# Crystals that contain indium, with calculated minimum direct gaps

The table below gives minimum direct gaps for 14 crystals that contain indium, calculated with TPSS using VASP. Before these calculations, all structures had been relaxed with PBEsol. Keep in mind that the mean atomic mass is fixed by the formula alone and is not a calculated result.

| crystal | mean atomic mass (u) | minimum direct gap (eV) |
|---|---|---|
| Ga2InN3 (P3m1) | 49.38 | 0.4 |
| InAlSb2 (P3m1) | 96.33 | 0.6 |
| InAlSb2 (F-43m) | 96.33 | 0.7 |
| In4BrCl3 (P4/mmm) | 80.69 | 0.8 |
| InAg7O4 (P2/m) | 77.83 | 0.9 |
| AlInAsP (Pmn2_1) | 61.92 | 1.1 |
| In2TeS (Pmn2_1) | 97.32 | 1.2 |
| AlIn2N3 (P-3m1) | 49.77 | 1.2 |
| AlGa2InS6 (R3) | 47.36 | 1.4 |
| VInO4 (P2/c) | 38.29 | 1.7 |
| AlInP2 (Pmc2_1) | 50.94 | 1.8 |
| Sc2InN3 (P-3m1) | 41.13 | 2.2 |
| ScAl4InN6 (Cm) | 29.31 | 3.0 |
| ScInO3 (R3c) | 41.55 | 3.0 |

As a rule, the mean atomic mass is lower where the minimum direct gap is larger. This is a tendency, not a strict law. In2TeS and Ga2InN3 go against this tendency. In2TeS has the larger minimum direct gap of the two (1.2 eV against 0.4 eV), yet its mean atomic mass (97.32 u) is higher than that of Ga2InN3 (49.38 u). Averaging the minimum direct gap over the 3 crystals that contain scandium gives 2.7 eV. The same average over the other crystals gives 1.1 eV.